Below are 8 crystals of space group P6_3/mmc with their maximum zone-centre phonon frequency without LO shift, mean nearest-neighbour distance and minimum optical phonon frequency, each calculated in VASP using r2SCAN.

```
crystal  max. phonon at Γ, no LO shift (cm⁻¹)  mean nearest-neighbour distance (Å)  min. optical phonon at Γ (cm⁻¹)
ScN                                     519.7                                 2.15                            265.6
Ti3Al                                   319.0                                 2.82                            156.6
YAl3                                    341.9                                 2.82                            131.3
Rh                                      244.8                                 2.69                             90.6
BaO                                     253.1                                 2.62                             76.4
GaAuO2                                  711.0                                 2.02                             30.4
CsHgSb                                  116.6                                 3.25                             26.6
KHgSb                                   127.1                                 3.13                             17.6
```

Of all entries, GaAuO2 shows the smallest mean nearest-neighbour distance, 2.02 Å, and CsHgSb the largest mean nearest-neighbour distance, 3.25 Å. Across the table, maximum zone-centre phonon frequencies without LO shift and mean nearest-neighbour distances mostly move in opposite directions. Compare YAl3 with BaO: the maximum zone-centre phonon frequency without LO shift of YAl3 is higher at 341.9 cm⁻¹ (against 253.1 cm⁻¹), but its mean nearest-neighbour distance of 2.82 Å is larger than the 2.62 Å of BaO.